The band gaps of crystals of space group R3

Calculations with r2SCAN0 in VASP 6.6.1 provided the band gaps of 12 crystals of space group R3, which are listed in the table below. The structures were taken from an earlier relaxation with PBEsol. The mean atomic mass follows from the chemical formula, so it does not depend on the calculations.

\begin{tabular}{lrr}
\hline
crystal & band gap (eV) & mean atomic mass (u) \\
\hline
ScAlFe2O6 & 5.11 & 28.0 \\
Mg2SiSnO6 & 6.58 & 29.1 \\
LaSc2AlO6 & 7.43 & 35.2 \\
LaAlFe2O6 & 4.89 & 37.4 \\
ScGa2InO6 & 5.72 & 39.5 \\
LaYScAlO6 & 7.15 & 39.6 \\
AlGaIn2O6 & 4.97 & 42.2 \\
AlFe2BiO6 & 3.94 & 44.4 \\
ZnGeSn2O6 & 2.86 & 47.1 \\
GaIn3O6 & 4.12 & 51.0 \\
Cd2GeSnO6 & 3.76 & 51.2 \\
LiTa2AgO6 & 4.64 & 57.3 \\
\hline
\end{tabular}

The table shows a tendency for the band gap to be smaller in crystals whose mean atomic mass is higher. The comparison of LaYScAlO6 with ScAlFe2O6 departs from the trend: the mean atomic mass is 39.6 u for LaYScAlO6 and 28.0 u for ScAlFe2O6, but the band gap is 7.15 eV and 5.11 eV, so LaYScAlO6 has the larger value. The band gap ranges from 2.86 eV for ZnGeSn2O6 to 7.43 eV for LaSc2AlO6. Splitting the table by whether the crystals contain scandium gives a mean band gap of 6.35 eV for those 4 and 4.47 eV for the rest.